### Volume per atom and shear modulus of crystals of four elements

For 10 crystals of four elements, the volume per atom and shear modulus were calculated with PBEsol, using the unnamed code. The results are given in the following table.

```json
[
  {"crystal": "TiTaWC3 (I4mm)", "volume per atom (Å³)": 10.365, "shear modulus (GPa)": 218.1},
  {"crystal": "TiVCN (P4mm)", "volume per atom (Å³)": 9.078, "shear modulus (GPa)": 202.9},
  {"crystal": "W2MoSi5Ge (Cm)", "volume per atom (Å³)": 13.587, "shear modulus (GPa)": 188.9},
  {"crystal": "ZrSi2GeO8 (Pm)", "volume per atom (Å³)": 9.417, "shear modulus (GPa)": 142.6},
  {"crystal": "Y3Sc4GaN8 (Pmmm)", "volume per atom (Å³)": 12.221, "shear modulus (GPa)": 126.6},
  {"crystal": "Ba2LiReO6 (Fm-3m)", "volume per atom (Å³)": 13.067, "shear modulus (GPa)": 49.3},
  {"crystal": "MgBeSi2As4 (I-4)", "volume per atom (Å³)": 20.991, "shear modulus (GPa)": 38.4},
  {"crystal": "Al2In2BiP3 (Amm2)", "volume per atom (Å³)": 25.381, "shear modulus (GPa)": 29.5},
  {"crystal": "Mg3ZnHg2O6 (C2)", "volume per atom (Å³)": 13.488, "shear modulus (GPa)": 26.3},
  {"crystal": "BaIn2AuGe (I4mm)", "volume per atom (Å³)": 25.161, "shear modulus (GPa)": 25.1}
]
```

As a tendency, the crystals whose volume per atom is larger show a lower shear modulus. An exception is found in W2MoSi5Ge and Y3Sc4GaN8: the volume per atom of W2MoSi5Ge is larger (13.587 Å³ against 12.221 Å³), but its shear modulus of 188.9 GPa is higher than the 126.6 GPa of Y3Sc4GaN8. W2MoSi5Ge and Mg3ZnHg2O6 have nearly the same volume per atom (13.587 Å³ and 13.488 Å³) but clearly different values of shear modulus (188.9 GPa and 26.3 GPa). Among these crystals the volume per atom is largest for Al2In2BiP3 (25.381 Å³) and smallest for TiVCN (9.078 Å³). The calculations do not establish that every one of these crystals can be produced. Some of them exist only on paper.